Calculated maximum shift of a host atom and maximum atomic spin moment of point defects in crystals that contain tungsten

The entries of the following table give the maximum shift of a host atom and maximum atomic spin moment of 16 point defects in crystals that contain tungsten, as computed with rev-vdW-DF2 in VASP 6.6.1.

| crystal | crystal structure | defect | max. shift of a host atom (Å) | max. spin moment of an atom (μB) |
|---|---|---|---|---|
| W3MoTe4S4 | P3m1 | Mo interstitial, cell of 37 atoms | 1.042 | 0.000 |
| WMo3Te8 | Imm2 | Mo interstitial, cell of 25 atoms | 0.813 | 0.001 |
| NbReW2S8 | Pmm2 | Re-on-S antisite (site 3 of 4), cell of 24 atoms | 0.204 | 0.694 |
| W3MoTe4Se4 | P3m1 | W-on-Te antisite (site 2 of 4), cell of 36 atoms | 0.184 | 0.034 |
| WMo3Te6Se2 | P3m1 | W-on-Te antisite (site 5 of 6), cell of 36 atoms | 0.173 | 0.027 |
| WMo3Te7S | P3m1 | Mo vacancy (site 3 of 3), cell of 35 atoms | 0.103 | 0.003 |
| WMoSe4 | P-6m2 | Mo-on-Se antisite (next to 3 W), cell of 24 atoms | 0.095 | 1.439 |
| WSeS | P-6m2 | W-on-S antisite, cell of 24 atoms | 0.094 | 1.253 |
| WS2 | P6_3/mmc | W-on-S antisite, cell of 24 atoms | 0.089 | 1.290 |
| WMo3S8 | Pmm2 | Mo-on-S antisite (site 3 of 4), cell of 24 atoms | 0.082 | 1.601 |
| WMo2Se2S4 | P3m1 | Mo-on-Se antisite (next to 3 Mo), cell of 36 atoms | 0.078 | 1.615 |
| WMoSe3S | P3m1 | Mo-on-S antisite, cell of 24 atoms | 0.076 | 1.568 |
| WMoSe2S2 | P-6m2 | W-on-Se antisite, cell of 24 atoms | 0.072 | 1.119 |
| W2SeS3 | P3m1 | W-on-Se antisite, cell of 24 atoms | 0.067 | 1.235 |
| WMoS4 | P-6m2 | Mo-on-S antisite (next to 3 Mo), cell of 24 atoms | 0.066 | 1.656 |
| W3MoS8 | Pmm2 | Mo-on-S antisite (site 2 of 4), cell of 24 atoms | 0.065 | 1.612 |

The maximum atomic spin moment and the maximum shift of a host atom broadly move in opposite directions. Where the maximum atomic spin moment is larger, the maximum shift of a host atom is usually smaller. The trend does not hold for every pair. For the Mo-on-Se antisite in WMoSe4 the maximum atomic spin moment is 1.439 μB, larger than the 1.119 μB of the W-on-Se antisite in WMoSe2S2, but the maximum shift of a host atom of the Mo-on-Se antisite in WMoSe4 is 0.095 Å, which is larger than the 0.072 Å found for the W-on-Se antisite in WMoSe2S2.